## Crystals of space group Pm-3m: shear modulus, Poisson's ratio, transverse speed of sound and elastic constant C44

For 18 crystals of space group Pm-3m, the shear modulus, Poisson's ratio, transverse speed of sound and elastic constant C44 given below were calculated with PBEsol, using the unnamed code.

```
crystal   shear modulus (GPa)  Poisson's ratio  transverse speed of sound (km/s)  C44 (GPa)
MgSc3O                  66.46           0.2069                              4.47         76
La3GaO                  37.67           0.2845                              2.33         30
GaCd3N                  14.30           0.4096                              1.39         14
GaCu3N                  33.07           0.3920                              2.09         26
Y3GaO                   54.03           0.2566                              3.04         49
Zr4C3N                 183.37           0.2016                              5.16        168
MgHf3N4                190.62           0.2046                              4.08        168
VO                     164.88           0.2566                              5.36        122
Ti4BN3                 187.44           0.2187                              5.97        170
La3InN                  45.36           0.2394                              2.55         41
TaO                    181.41           0.2368                              3.69        145
HfTa3C4                234.56           0.2068                              4.06        193
Ca3GeP                  23.11           0.2471                              3.06         16
La3AlN                  45.08           0.2395                              2.75         39
HfNb3CN3               169.67           0.2735                              4.17        126
Ca3GeN                  40.64           0.2244                              3.57         44
La3InO                  39.73           0.2706                              2.35         36
V3CdN                   51.11           0.3888                              2.62         59
```

Where the Poisson's ratio is higher, the shear modulus is mostly lower. HfNb3CN3 and Ca3GeN are one exception. HfNb3CN3 has the higher Poisson's ratio of the two, 0.2735 compared with 0.2244, while its shear modulus, 169.67 GPa, is higher than that of Ca3GeN, 40.64 GPa. Although their Poisson's ratio is almost equal, 0.2069 for MgSc3O and 0.2046 for MgHf3N4, the two differ clearly in shear modulus: 66.46 GPa against 190.62 GPa. The Poisson's ratio ranges from 0.2016 for Zr4C3N to 0.4096 for GaCd3N. For the 4 crystals that contain gallium, the Poisson's ratio averages 0.3357. The remaining crystals average 0.2440.